# Crystals that contain rhodium: Fermi velocity and net spin moment per atom

The Fermi velocity and net spin moment per atom given here for 14 crystals that contain rhodium were obtained by calculation, using r2SCAN as implemented in VASP 6.6.1. The column with the mean atomic mass is derived from the formula of each crystal rather than calculated.

```
crystal      structure  mean Fermi velocity (×10⁵ m/s)  mean atomic mass (u)  net moment per atom (μB)
MnCoRhGe         F-43m                            6.55                    72                     1.264
MnRhSb    half-Heusler                            5.74                    93                     1.229
CoRh         CsCl type                            5.14                    81                     1.649
CoCuRhIr          P3m1                            4.99                   104                     0.821
MnNiRhSn         F-43m                            4.20                    84                     1.238
MnNiRhSi         F-43m                            4.02                    61                     1.210
MnRh         CsCl type                            4.00                    79                     2.071
MnNiRhPb         F-43m                            3.94                   106                     1.249
MnNiRhGe         F-43m                            3.79                    72                     1.224
Co2Rh        CdI2 type                            3.66                    74                     1.506
CoRh2         fluorite                            3.65                    88                     1.442
NiPt2Rh           P3m1                            3.58                   138                     0.720
VRh          CsCl type                            3.28                    77                     0.983
FeRh         CsCl type                            3.24                    79                     2.195
```

The net spin moment per atom ranges from 0.720 μB for NiPt2Rh to 2.195 μB for FeRh. Knowing the net spin moment per atom of a crystal in this set does not tell you much about its mean atomic mass. The net spin moment per atom increases step by step along MnNiRhSi 1.210 μB, MnNiRhGe 1.224 μB, MnNiRhSn 1.238 μB, MnNiRhPb 1.249 μB, where one element is exchanged for the one below it in the same group.